Results for crystals of three elements, maximum atomic spin moment and Fermi velocity

Below are 8 crystals of three elements with their maximum atomic spin moment and Fermi velocity. The values were calculated with SCAN, using GPAW. These values rest on structures relaxed with PBE. The mean atomic mass in the table is not a calculated result. It follows from the formula.

| crystal | structure | max. spin moment of an atom (μB) | mean atomic mass (u) | mean Fermi velocity (×10⁵ m/s) |
|---|---|---|---|---|
| CoNiSi2 | Pmm2 | 0.6 | 43.45 | 5.32 |
| KTiS2 | R-3m | 0.7 | 37.77 | 2.40 |
| TiAl2Ag | Heusler | 1.1 | 52.43 | 4.44 |
| AlCoCu | half-Heusler | 1.6 | 49.82 | 3.12 |
| CoBC | P-6m2 | 1.8 | 27.25 | 3.44 |
| V2SeS | P-6m2 | 2.2 | 53.23 | 3.18 |
| Fe2PI | P-6m2 | 2.6 | 67.39 | 2.26 |
| CrCdTe2 | R3m | 3.6 | 104.90 | 3.81 |

In most cases, the crystal with the larger maximum atomic spin moment also has the higher mean atomic mass. An exception is CoBC: its maximum atomic spin moment is larger than that of CoNiSi2 (1.8 μB against 0.6 μB), yet its mean atomic mass is lower (27.25 u against 43.45 u). CrCdTe2 has the largest maximum atomic spin moment in the table (3.6 μB). The smallest maximum atomic spin moment belongs to CoNiSi2 (0.6 μB).